The following table gives gap between filled and empty levels and maximum atomic spin moment for 9 point defects in crystals that contain manganese. The values were obtained from PBEsol calculations performed with SIESTA.

```
crystal,crystal structure,defect,gap between filled and empty levels (eV),max. spin moment of an atom (μB)
K2MnS2,Ibam,12.5% Ba,0.03,4.1
Rb2MnCl6,Fm-3m,"I-doped, cell of 36 atoms",0.57,3.0
MnBi2Te4,–,"25% Sn, sheet",0.00,4.2
Na2MnCl4,Pbam,"Na vacancy, cell of 27 atoms",0.00,4.3
MnBiS2Cl,C2/m,"Bi-on-Mn antisite (next to 4 Cl and 2 S), cell of 30 atoms",0.00,4.4
MnS,R-3m,"S interstitial, cell of 29 atoms",0.38,4.1
Mn4Al11,P-1,"Ge-doped, cell of 30 atoms",0.07,0.9
Mn2SeS,R-3m,"Se-on-S antisite, cell of 28 atoms",0.48,4.1
Rb2MnS2,Ibam,25% Ba,0.16,3.9
```

Among the crystals listed, the Bi-on-Mn antisite in MnBiS2Cl has the largest maximum atomic spin moment (4.4 μB) and Ge-doped Mn4Al11 the smallest (0.9 μB). Crystals with a larger gap between filled and empty levels tend to have a smaller maximum atomic spin moment. The Se-on-S antisite in Mn2SeS and Ge-doped Mn4Al11 run against this tendency. The gap between filled and empty levels of the Se-on-S antisite in Mn2SeS is larger (0.48 eV against 0.07 eV), yet its maximum atomic spin moment is larger (4.1 μB against 0.9 μB). Averaged over the 5 crystals that contain sulfur, the maximum atomic spin moment is 4.1 μB. For the remaining crystals the mean is 3.1 μB.